## Crystals of three elements: calculated densities of states near the Fermi level

Calculations with r2SCAN in VASP 6.6.1 supply the densities of states near the Fermi level of 9 crystals of three elements, and the table collects the results. It should be kept in mind that the geometries come from a prior relaxation with PBEsol. Mean atomic mass is included for comparison, but it comes from the formula and not from the calculations.

| crystal | mean atomic mass (u) | DOS within 0.2 eV of the Fermi level (states/eV per atom) |
|---|---|---|
| B3Sb2N5 (R3m) | 35 | 0.267 |
| WSO6 (P4/mmm) | 39 | 0.349 |
| AgSnF6 (P-1) | 43 | 0.600 |
| TiMoN2 (P6_3/mmc) | 43 | 0.581 |
| V2TeO2 (I4_1md) | 52 | 0.752 |
| ZrCuSi2 (P4/nmm) | 53 | 0.406 |
| BaTaO3 (cubic perovskite) | 73 | 0.230 |
| Al5Rh4Ir (P4/m) | 74 | 0.242 |
| SrPd2As2 (I4/mmm) | 90 | 0.368 |

V2TeO2 stands out with a density of states near the Fermi level of 0.752 states/eV per atom, the highest in the table, while the density of states near the Fermi level of BaTaO3, at 0.230 states/eV per atom, is the lowest. In this table, the density of states near the Fermi level and the mean atomic mass show no clear relation to each other.